I calculated the effective hole mass and minimum direct gap of 11 crystals of three elements with v2-sregTM, using VASP, and put the results in the table below. For the structures I used r2SCAN relaxations done in advance, with a different method from the one used here. I didn't compute the mean atomic mass. It is simply worked out from the formula.

```
crystal                hole mass (mₑ)  mean atomic mass (u)  minimum direct gap (eV)
Ga5SbAs4 (Imm2)                   0.1                 77.01                     0.48
Zn2TeSe (P3m1)                    0.3                 84.33                     0.85
Al5SbAs4 (Imm2)                   0.4                 55.64                     1.06
ZrPdGe (half-Heusler)             0.5                 90.09                     1.25
TiPdGe (half-Heusler)             0.8                 75.64                     1.50
HfPdGe (half-Heusler)             0.4                119.18                     1.53
Ta2MoO8 (Cmm2)                    2.4                 53.26                     1.70
Nb2MoO8 (Cmm2)                    2.3                 37.25                     1.84
HfSnO3 (R3m)                      0.9                 69.04                     2.78
HfGeO3 (R3m)                      1.4                 59.82                     3.72
YGaO3 (R3c)                       2.3                 41.33                     4.28
```

I see a tendency for a larger effective hole mass to come with a larger minimum direct gap, with a few entries that don't follow it. It doesn't hold for every pair. For Ta2MoO8 I get an effective hole mass of 2.4 mₑ and a minimum direct gap of 1.70 eV, for HfGeO3 an effective hole mass of 1.4 mₑ and a minimum direct gap of 3.72 eV, so Ta2MoO8 has the larger effective hole mass but its minimum direct gap is smaller. Ta2MoO8 has the largest effective hole mass in the table at 2.4 mₑ, and Ga5SbAs4 has the smallest effective hole mass at 0.1 mₑ. Going down the group (TiPdGe 0.8 mₑ, ZrPdGe 0.5 mₑ, HfPdGe 0.4 mₑ), the effective hole mass falls at every step. The mean effective hole mass is 1.9 mₑ among the 5 crystals that contain oxygen, against 0.4 mₑ among those that don't.